## Calculated elastic constant C13 and shear modulus of crystals of three elements

The following table holds 10 crystals of three elements. For each of them the elastic constant C13 and shear modulus were calculated with PET-MAD-S 1.6+D3(BJ), and the program used was UPET.

| crystal | C13 (GPa) | shear modulus (GPa) |
|---|---|---|
| Hf3Si3N8 (P-6) | 76.59 | 47 |
| BiSbTe3 (R3m) | 19.09 | 16 |
| Al7Sb4P3 (R3m) | 34.61 | 33 |
| RbYF4 (R-3m) | 32.02 | 28 |
| AlInS3 (R32) | 60.32 | 41 |
| CsKF2 (P4/mmm) | 8.67 | 8 |
| Ga4Se3S (P3m1) | 10.91 | 21 |
| Sn4SeS7 (P3m1) | 13.13 | 22 |
| SiSnC2 (P3m1) | 63.55 | 120 |
| Zn2Cd3Te5 (R3m) | 28.12 | 16 |

The elastic constant C13 is highest for Hf3Si3N8, at 76.59 GPa, and lowest for CsKF2, at 8.67 GPa. In most of the table, the shear modulus grows with the elastic constant C13, so that a higher elastic constant C13 tends to come with a higher shear modulus. One exception: Zn2Cd3Te5 has a higher elastic constant C13 than Sn4SeS7 (28.12 GPa against 13.13 GPa), while its shear modulus is lower (16 GPa against 22 GPa).